This table gives calculated volume per atom and formation energy for 18 crystals of space group Cm. The method is PBEsol, and the program is VASP 6.6.1. Unlike the other columns, the mean atomic mass comes from the chemical formula, not from the calculations.

\begin{tabular}{lrrr}
\hline
crystal & volume per atom (Å³) & formation energy (eV/atom) & mean atomic mass (u) \\
\hline
TlGeI2Br & 38.85 & -0.625 & 122.14 \\
AlIn4As3P2 & 25.89 & -0.245 & 77.30 \\
MgZn2GeO4 & 12.24 & -1.610 & 36.46 \\
Ni7PtSi8 & 12.23 & -0.605 & 51.91 \\
AlIn4As4P & 26.43 & -0.242 & 81.69 \\
YAl2GaN4 & 12.43 & -1.140 & 33.58 \\
InB2AsN2 & 16.10 & -0.061 & 39.90 \\
Au4Pb2SbAs3 & 25.60 & 0.097 & 154.88 \\
In4Cu5Sn & 17.59 & 0.066 & 89.57 \\
LaSc5Al2O12 & 11.54 & -3.419 & 30.48 \\
LaY3Pt4Bi4 & 25.11 & -1.045 & 168.49 \\
TaBi2SbO8 & 13.61 & -1.876 & 70.72 \\
GaIn4Sb4P & 31.26 & -0.093 & 104.70 \\
Ta2Nb4O15 & 12.73 & -2.780 & 46.36 \\
MnZnTe2 & 28.58 & -0.171 & 93.88 \\
Ni2TeS & 17.18 & -0.295 & 69.26 \\
Hg5Te3Se2 & 32.26 & -0.160 & 154.37 \\
LaYSc2O6 & 13.03 & -3.546 & 41.37 \\
\hline
\end{tabular}

Crystals with a larger volume per atom mostly have a higher mean atomic mass as well. The tendency does not hold for GaIn4Sb4P and LaY3Pt4Bi4. The volume per atom of GaIn4Sb4P is larger (31.26 Å³ against 25.11 Å³), but its mean atomic mass is lower (104.70 u against 168.49 u). A mean volume per atom of 12.63 Å³ holds for the 5 crystals that contain oxygen, against 23.81 Å³ for the rest. Nearly the same volume per atom does not mean the same mean atomic mass, as AlIn4As3P2 (25.89 Å³, 77.30 u) and Au4Pb2SbAs3 (25.60 Å³, 154.88 u) show.